Below are calculated densities of states near the Fermi level for 6 crystals that contain bismuth. The values come from LAK calculations run in VASP. The structures used here come from an earlier relaxation with r2SCAN. The mean atomic mass is not a result of the calculations. It follows from the formula.

| crystal | DOS within 0.2 eV of the Fermi level (states/eV per atom) | mean atomic mass (u) |
|---|---|---|
| TiBiO3 (R-3c) | 0.37 | 61.0 |
| InCu3AgBi (P-6m2) | 0.30 | 103.7 |
| SnBiO4 (I-4m2) | 0.25 | 65.3 |
| NaSrNbBiO6 (F-43m) | 0.16 | 50.8 |
| NaCaNbBiO6 (F-43m) | 0.16 | 46.1 |
| InCuSnBi (P3m1) | 0.49 | 126.5 |

Where the density of states near the Fermi level is higher, the mean atomic mass is usually higher too. TiBiO3 has a higher density of states near the Fermi level than InCu3AgBi, 0.37 states/eV per atom against 0.30 states/eV per atom, but a lower mean atomic mass, 61.0 u against 103.7 u. This runs against the trend.